**Band gaps results for crystals of space group Fm-3m**

The following band gaps values were obtained from GPAW 26.7.0 calculations with GLLB-SC. The set comprised 9 crystals of space group Fm-3m. The structures were not relaxed in these runs. They had been relaxed earlier with r2SCAN. Unlike the other columns, the mean atomic mass came directly from the composition.

```
crystal    mean atomic mass (u)  band gap (eV)
K2SiF6                    24.47         13.731
Na3InF6                   29.78          9.834
NaSbF6                    32.34          9.646
Na3YBr6                   63.73          7.225
CaPbF6                    45.16          7.196
K2SeBr6                   70.73          2.970
Rb2SnBr6                  85.45          2.811
Cs2PtBr6                 104.48          2.520
Cs2AgPCl6                 61.74          1.683
```

As a rule, where the mean atomic mass was higher, the band gap was smaller. Against the tendency, K2SeBr6 shows a higher mean atomic mass than Cs2AgPCl6 (70.73 u vs. 61.74 u), while its band gap is larger (2.970 eV vs. 1.683 eV). Of the entries, 4 contain fluorine. Their mean band gap was 10.102 eV, against 3.442 eV for the others. Of all entries, K2SiF6 had the largest band gap (13.731 eV) and Cs2AgPCl6 the smallest (1.683 eV).